### Table of surface energy, ionisation energy, minimum direct gap and electron affinity for films with (100) faces that contain selenium

Calculations with PBEsol in Quantum ESPRESSO yield the surface energy, ionisation energy, minimum direct gap and electron affinity of the 14 films with (100) faces that contain selenium in the table.

| crystal | crystal structure | film | surface energy (J/m²) | ionisation energy (eV) | minimum direct gap (eV) | electron affinity (eV) |
|---|---|---|---|---|---|---|
| Pb4TeSe3(100) | C2/m | 7.1 Å | 0.6 | 5.2 | 0.392 | 4.92 |
| MgCd4Se5(100) | I-4m2 | 8.6 Å | 0.4 | 5.8 | 1.519 | 4.27 |
| Zn5Se4S(100) | I-4m2 | 7.9 Å | 0.4 | 5.7 | 1.946 | 3.77 |
| Cd5Se2S3(100) | I-4m2 | 8.4 Å | 0.4 | 5.8 | 1.425 | 4.36 |
| Pb4TeSeS2(100) | C2/m | 21.1 Å | 0.5 | 5.2 | 0.589 | 4.62 |
| Pb2TeSe(100) | C2/m | 21.7 Å | 0.4 | 4.1 | 0.403 | 3.66 |
| GaInSe2(100) | Pmn2_1 | 4.0 Å | 0.2 | 5.5 | 1.163 | 4.52 |
| Cd2Hg3Te3Se2(100) | Imm2 | 4.5 Å | 0.2 | 5.1 | 1.343 | 3.79 |
| PdSeS(100) | Pca2_1 | 5.8 Å | 0.4 | 5.4 | 0.872 | 4.66 |
| Zn5TeSe4(100) | I-4m2 | 8.1 Å | 0.4 | 5.4 | 1.597 | 3.75 |
| SnPb4Se5(100) | I4/mmm | 8.6 Å | 0.4 | 4.5 | 0.797 | 3.75 |
| Pb6SeS5(100) | C2/m | 12.6 Å | 0.4 | 4.5 | 0.910 | 3.58 |
| Te5Se(100) | C2 | 5.9 Å | 0.4 | 5.3 | 0.798 | 4.98 |
| Zn2TeSe(100) | Pmn2_1 | 4.1 Å | 0.3 | 5.8 | 2.745 | 3.04 |

Crystals with a larger minimum direct gap tend to have a higher ionisation energy as well. A counterexample is Cd2Hg3Te3Se2(100), whose minimum direct gap of 1.343 eV is larger than the 0.872 eV of PdSeS(100), while its ionisation energy, 5.1 eV, is lower than the 5.4 eV found for PdSeS(100). A further exception is SnPb4Se5(100). Its minimum direct gap of 0.797 eV is larger than that of Pb4TeSe3(100) (0.392 eV), yet its ionisation energy of 4.5 eV is lower than the 5.2 eV of Pb4TeSe3(100). No crystal in the table exceeds the minimum direct gap of Zn2TeSe(100) (2.745 eV), and none falls below that of Pb4TeSe3(100) (0.392 eV). A mean minimum direct gap of 2.096 eV holds for the 3 crystals that contain zinc, and one of 0.928 eV for the others.